Calculated mean nearest-neighbour distance and density for crystals of space group I4mm

Listed below are 10 crystals of space group I4mm together with their mean nearest-neighbour distance and density, as obtained from calculations with MACE-MPA-0 in MACE. Mean atomic masses are also listed. They follow from the formula of each crystal rather than from the calculations.

| crystal | mean nearest-neighbour distance (Å) | mean atomic mass (u) | density (g/cm³) |
|---|---|---|---|
| HfMoO5 | 1.880 | 50.63 | 4.3 |
| LaLuMgO4 | 2.050 | 57.45 | 7.5 |
| YScAlN3 | 2.094 | 33.81 | 4.7 |
| Sr2CaTi2O7 | 2.097 | 35.25 | 4.5 |
| KLi2AuO2 | 2.108 | 46.99 | 5.3 |
| HfTiPb3O7 | 2.152 | 80.00 | 9.0 |
| YSc3InN5 | 2.251 | 40.86 | 5.4 |
| AlCoPt | 2.513 | 93.67 | 11.8 |
| TiNiCu | 2.562 | 56.70 | 7.2 |
| In4Tl4IBr4Cl3 | 3.259 | 114.35 | 5.6 |

The highest density in the table belongs to AlCoPt (11.8 g/cm³), whereas the lowest density is found for HfMoO5 (4.3 g/cm³). In general, the density is higher where the mean atomic mass is higher. A counterexample is provided by HfMoO5 and YScAlN3. The former has the higher mean atomic mass, 50.63 u as opposed to 33.81 u, but the lower density, 4.3 g/cm³ as opposed to 4.7 g/cm³. The lower density of HfMoO5, despite its heavier atoms, is explained by the space they occupy. The volume per atom is 19.5 Å³, compared with 12.0 Å³ for YScAlN3, and this more than offsets the difference in mass.